The following table contains calculated values of the surface energy, density of states near the Fermi level, work function and mean nearest-neighbour distance for 9 films with (0001) faces. The calculations were carried out in SIESTA with LDA.

| crystal | crystal structure | film | surface energy (J/m²) | DOS within 0.2 eV of the Fermi level (states/eV per atom) | work function (eV) | mean nearest-neighbour distance (Å) |
|---|---|---|---|---|---|---|
| Mg(0001) | R-3m | 13.1 Å | 0.714 | 0.42 | 3.395 | 3.124 |
| In3Ni2(0001) | P-3m1 | 15.8 Å | 1.459 | 0.35 | 4.302 | 2.595 |
| Ni3Sn(0001) | P6_3/mmc | 4.2 Å | 2.012 | 1.42 | 4.783 | 2.437 |
| Ag3Au2(0001) | R-3m | 11.8 Å | 1.487 | 0.27 | 4.930 | 2.847 |
| CoNi2(0001) | CdI2 type | 12.0 Å | 2.821 | 1.27 | 4.986 | 2.392 |
| Cu(0001) | hcp | 8.3 Å | 2.178 | 0.34 | 5.246 | 2.476 |
| RhRu2(0001) | CdI2 type | 13.2 Å | 3.549 | 1.30 | 5.371 | 2.610 |
| Ni3S2(0001) | R32 | 4.7 Å | 1.849 | 1.30 | 5.505 | 2.163 |
| Rh(0001) | hcp | 19.5 Å | 2.713 | 1.66 | 5.511 | 2.636 |

A larger work function tends to go with a higher surface energy in this table. This does not hold for Ni3S2(0001) and CoNi2(0001). The work function of Ni3S2(0001) is larger (5.505 eV against 4.986 eV), but its surface energy is lower (1.849 J/m² against 2.821 J/m²). Rh(0001) and RhRu2(0001) constitute a further counterexample. The larger work function is obtained for Rh(0001), at 5.511 eV compared with 5.371 eV for RhRu2(0001). Nevertheless, the surface energy of Rh(0001) (2.713 J/m²) is lower than the 3.549 J/m² calculated for RhRu2(0001).